Single layers: computed minimum direct gap, electron affinity and ionisation energy

For 8 single layers, the minimum direct gap, electron affinity and ionisation energy were calculated with PBE0@PBE using GPAW. The values are given below. The crystal structures had been relaxed beforehand with PBEsol, a different method from the one used here.

```
crystal    minimum direct gap (eV)  electron affinity (eV)  ionisation energy (eV)
Al4Te2SeS                    2.580                   3.360                     6.4
SiP                          3.212                   3.254                     6.4
Sb2O3                        4.829                   2.030                     6.8
SnO2                         5.622                   4.977                    10.1
CaHCl                        5.921                   1.399                     7.3
CaHI                         6.067                   1.687                     7.5
CaHBr                        6.249                   1.514                     7.7
LiClO4                       9.430                   0.871                     9.7
```

The largest electron affinity in the table is found for SnO2 (4.977 eV), and the smallest electron affinity for LiClO4 (0.871 eV). Where a crystal has a larger electron affinity than another, its minimum direct gap is in most cases smaller.

An exception is found for SnO2 and SiP: SnO2 has the larger electron affinity of the two (4.977 eV against 3.254 eV), yet its minimum direct gap is larger (5.622 eV against 3.212 eV). When only the 3 crystals that contain calcium are considered, the mean electron affinity is 1.533 eV. The rest average 2.898 eV.